# Bulk modulus, Young's modulus and mean nearest-neighbour distance of crystals that contain sulfur

The table below lists the bulk modulus, Young's modulus and mean nearest-neighbour distance of 17 crystals that contain sulfur, all calculated with PET-MAD-S 1.6 in UPET.

```
crystal               bulk modulus (GPa)  Young's modulus (GPa)  mean nearest-neighbour distance (Å)
Pb8Te4Se3S (I4/mmm)                 39.4                     49                                 3.12
Pb3Se2S (Immm)                      50.2                     61                                 3.03
Sr3CaS4 (Pm-3m)                     54.6                     89                                 2.99
Ca4S3O (Pm-3m)                      65.6                    115                                 2.77
Na4AuBiS4 (C2/m)                    32.0                     26                                 2.67
Cd4TeSeS2 (P-4m2)                   50.4                     43                                 2.61
Hg2SeS (P-4m2)                      50.0                     37                                 2.61
Hf2Sn2TeSe2S5 (P1)                  40.5                     59                                 2.60
Y2MgGeS6 (P-6m2)                    62.5                     39                                 2.52
Mg3Zn6Cd3Se8S4 (Cm)                 56.7                     58                                 2.43
Zn2Cd2HgS5 (Cm)                     64.1                     56                                 2.42
Mg2Zn3Se2S3 (R3m)                   61.5                     68                                 2.40
Li4Ge2Se5S (P1)                     30.8                     37                                 2.38
GaIn2Cu3Se3S3 (P31m)                64.3                     58                                 2.37
WMoS6 (P4/mmm)                     111.5                     92                                 2.33
Nb2S5 (Pbam)                        15.6                     25                                 2.28
Si3SnSe7S (P1)                      23.4                     37                                 2.27
```

- On the whole, the Young's modulus is higher where the bulk modulus is higher, although this is a tendency and not a strict rule.
- Y2MgGeS6 and Hf2Sn2TeSe2S5 go against this. Although Y2MgGeS6 has the higher bulk modulus of the two (62.5 GPa and 40.5 GPa), its Young's modulus of 39 GPa is lower than the 59 GPa of Hf2Sn2TeSe2S5.
- The Young's modulus ranges from 25 GPa for Nb2S5 up to 115 GPa for Ca4S3O.